For 12 crystals of space group P3m1, the density and density of states near the Fermi level were calculated with PBEsol using GPAW. The values are given below.

```
crystal     density (g/cm³)  DOS within 0.2 eV of the Fermi level (states/eV per atom)
CoCuPt                13.90                                                        0.9
ZrTaWN3               12.92                                                        0.4
HfTaVC3               11.55                                                        0.3
NbWMoC3               10.73                                                        0.4
Nb4WCN4                9.78                                                        0.2
ZrHf2SiC2              9.56                                                        0.3
ZrTiTaN3               9.54                                                        0.4
Ge4SnPb                6.18                                                        0.1
AlCo                   5.68                                                        0.9
Ti4Ge2SnC3             5.02                                                        0.5
CuSbS2                 4.83                                                        0.6
Si4Ge3Sn               4.10                                                        0.1
```

Of all entries, CoCuPt has the highest density, at 13.90 g/cm³, while Si4Ge3Sn has the lowest density, at 4.10 g/cm³. The values of density show no clear dependence on density of states near the Fermi level here. The 3 crystals that contain germanium have a mean density of 5.10 g/cm³. For the remaining crystals it is 9.83 g/cm³.